In this example, MACE and MACE-MPA-0 were used to calculate the distance to the site's neighbours and change in volume per atom for 7 point defects in crystals that contain lithium, and the results are collected in the table below.

| crystal | crystal structure | defect | mean distance to neighbours (Å) | change in volume (%) |
|---|---|---|---|---|
| Li2AlFeO4 | Pmn2_1 | N-doped, cell of 32 atoms | 1.9476 | 0.25 |
| NaLiNb2O6 | R3 | 8.33% N | 2.1582 | 5.40 |
| LiZn3 | P6_3/mmc | 5.56% Ag | 2.7660 | 1.12 |
| LiIn2Ru | Heusler | Ag-doped, cell of 32 atoms | 2.7937 | -0.72 |
| NaLi6Sc | R-3m | Zn-doped, cell of 32 atoms | 2.8794 | -1.39 |
| Li2Ga | Cmcm | Zn-doped, cell of 36 atoms | 2.9006 | 0.17 |
| Li | R-3m | Cd-doped, cell of 48 atoms | 2.9925 | -0.80 |

Next, compare distance to the site's neighbours and change in volume per atom. In this table, a larger distance to the site's neighbours usually goes along with a smaller change in volume per atom. Exceptions do occur, such as NaLiNb2O6 with 8.33% N compared with N-doped Li2AlFeO4. With 2.1582 Å against 1.9476 Å, NaLiNb2O6 with 8.33% N has the larger distance to the site's neighbours, but its change in volume per atom (5.40 %) is larger than that of N-doped Li2AlFeO4 (0.25 %).